Calculated lattice parameter a, formation energy and density are given for 8 crystals of space group P6/mmm that contain carbon. The calculations were done with r2SCAN+rVV10 in the unnamed plane-wave code.

| crystal | a (Å) | formation energy (eV/atom) | density (g/cm³) |
|---|---|---|---|
| LaZn3C2 | 5.3728 | 0.583 | 7.326 |
| YZn3C2 | 5.1752 | 0.558 | 6.710 |
| ScZn3C2 | 5.0869 | 0.622 | 6.096 |
| PdC6 | 4.2969 | 0.282 | 4.391 |
| NiC6 | 4.3106 | 0.313 | 3.788 |
| CuC6 | 4.3201 | 0.392 | 3.688 |
| AgC6 | 4.2389 | 0.281 | 3.248 |
| ZnC6 | 4.2478 | 0.165 | 2.226 |

In most cases, a larger lattice parameter a goes with a higher formation energy. Exceptions may occur. One exception is LaZn3C2 compared with ScZn3C2: LaZn3C2 has the larger lattice parameter a of the two (5.3728 Å against 5.0869 Å), yet its formation energy is lower (0.583 eV/atom against 0.622 eV/atom).